# Table: formation energy, minimum direct gap and mean nearest-neighbour distance of crystals that contain sodium

The table below lists the formation energy, minimum direct gap and mean nearest-neighbour distance of 10 crystals that contain sodium, all calculated with PBEsol+D3 in SIESTA 5.4.2.

| crystal | structure | formation energy (eV/atom) | minimum direct gap (eV) | mean nearest-neighbour distance (Å) |
|---|---|---|---|---|
| NaHS | P2_1/m | -0.851 | 3.3 | 1.7756 |
| Na3LuCdSe4 | P-43m | -0.936 | 1.3 | 2.6964 |
| NaClO3 | P2_1/m | -0.942 | 4.7 | 1.6980 |
| NaNO2 | Imm2 | -1.126 | 2.5 | 1.5699 |
| Na3SI | Pm-3m | -1.360 | 2.5 | 2.8313 |
| NaHO | R3m | -1.445 | 3.5 | 1.3862 |
| Na2Li2I2O | I4/mmm | -1.644 | 3.4 | 2.2802 |
| NaAsF6 | Fm-3m | -2.278 | 4.6 | 1.8407 |
| Rb2NaAlF6 | Fm-3m | -3.371 | 7.1 | 2.0981 |
| NaMgF3 | Cmcm | -3.420 | 6.7 | 2.0553 |

At the top of the range for minimum direct gap stood Rb2NaAlF6 with 7.1 eV, and at the bottom stood Na3LuCdSe4 with 1.3 eV. In most cases, a crystal with a larger minimum direct gap showed a lower formation energy. Against this tendency, the formation energy of NaClO3 (-0.942 eV/atom) was higher than that of Na2Li2I2O (-1.644 eV/atom), even though NaClO3 had the larger minimum direct gap (4.7 eV against 3.4 eV). Mean minimum direct gap: 6.1 eV for the 3 crystals that contain fluorine, 3.0 eV for the others.